The values of effective electron mass, minimum direct gap and formation energy in the table come from SCAN calculations in GPAW 26.7.0 on 14 crystals of three elements.

<table>
<tr><th>crystal</th><th>structure</th><th>electron mass (mₑ)</th><th>minimum direct gap (eV)</th><th>formation energy (eV/atom)</th></tr>
<tr><td>VFeBi</td><td>half-Heusler</td><td>0.647</td><td>1.269</td><td>0.174</td></tr>
<tr><td>GaBP2</td><td>P3m1</td><td>0.317</td><td>1.321</td><td>-0.168</td></tr>
<tr><td>Cd3TeSe2</td><td>I-4m2</td><td>0.079</td><td>0.822</td><td>-0.616</td></tr>
<tr><td>Zn3TeSe2</td><td>I-4m2</td><td>0.115</td><td>1.510</td><td>-0.665</td></tr>
<tr><td>VFeP</td><td>half-Heusler</td><td>0.468</td><td>1.331</td><td>-0.709</td></tr>
<tr><td>NbInPt</td><td>half-Heusler</td><td>0.198</td><td>0.941</td><td>-0.745</td></tr>
<tr><td>TiNiGe</td><td>half-Heusler</td><td>0.880</td><td>1.628</td><td>-0.833</td></tr>
<tr><td>HfNiGe</td><td>half-Heusler</td><td>0.618</td><td>1.453</td><td>-0.880</td></tr>
<tr><td>NbGaPt</td><td>half-Heusler</td><td>0.171</td><td>0.865</td><td>-0.936</td></tr>
<tr><td>LiGaS2</td><td>R-3m</td><td>0.449</td><td>1.963</td><td>-1.044</td></tr>
<tr><td>ZrPtGe</td><td>half-Heusler</td><td>1.095</td><td>2.151</td><td>-1.338</td></tr>
<tr><td>KPbBr3</td><td>cubic perovskite</td><td>0.210</td><td>1.843</td><td>-1.412</td></tr>
<tr><td>Y2Se2S</td><td>P-6m2</td><td>0.810</td><td>1.950</td><td>-1.991</td></tr>
<tr><td>In2SiF6</td><td>Fm-3m</td><td>0.540</td><td>4.186</td><td>-2.686</td></tr>
</table>

Crystals with a larger minimum direct gap mostly have a lower formation energy. One exception involves Zn3TeSe2 and NbGaPt. The minimum direct gap of Zn3TeSe2 is larger (1.510 eV against 0.865 eV), but its formation energy is higher (-0.665 eV/atom against -0.936 eV/atom). The table places In2SiF6 at the top in minimum direct gap, with 4.186 eV, and Cd3TeSe2 at the bottom, with 0.822 eV.